Here you will find calculated values of the formation energy, density and volume per atom for 10 crystals of space group R3. The calculations were done with LDA in SIESTA 5.4.2. The column with the mean atomic mass is derived from the formula of each crystal rather than calculated. Volumes calculated with LDA tend to be slightly smaller than measured ones. The densities are therefore slightly too high.

```
crystal,formation energy (eV/atom),density (g/cm³),volume per atom (Å³),mean atomic mass (u)
Mg2SiGeO6,-2.9118,4.5,9.1,24.53
ScAlGa2O6,-3.0447,5.3,9.6,30.74
PtIClO8,-0.1025,5.4,13.6,44.13
ZrHfTiS6,-1.7318,4.8,19.7,56.66
ScAlGa2Se6,-0.8717,5.3,21.4,68.52
Sc2GaInSe6,-1.0760,5.4,23.2,74.83
InBSb2,0.3672,6.4,24.1,92.29
GaIn6P7,-0.2304,4.8,24.3,69.68
Cr2SiGeTe6,-0.0417,6.1,26.3,97.03
GaIn6Sb7,-0.0993,5.8,33.1,115.07
```

Of all crystals in the table, GaIn6Sb7 has the largest volume per atom (33.1 Å³) and Mg2SiGeO6 the smallest (9.1 Å³). There is a tendency, with some exceptions, for the mean atomic mass to be higher in crystals where the volume per atom is larger. Compare GaIn6P7 with Sc2GaInSe6. Although GaIn6P7 has the larger volume per atom (24.3 Å³, against 23.2 Å³ for Sc2GaInSe6), its mean atomic mass of 69.68 u is lower than the 74.83 u of Sc2GaInSe6. Among the crystals, 3 contain oxygen. Their mean volume per atom is 10.8 Å³, compared with 24.6 Å³ for the others.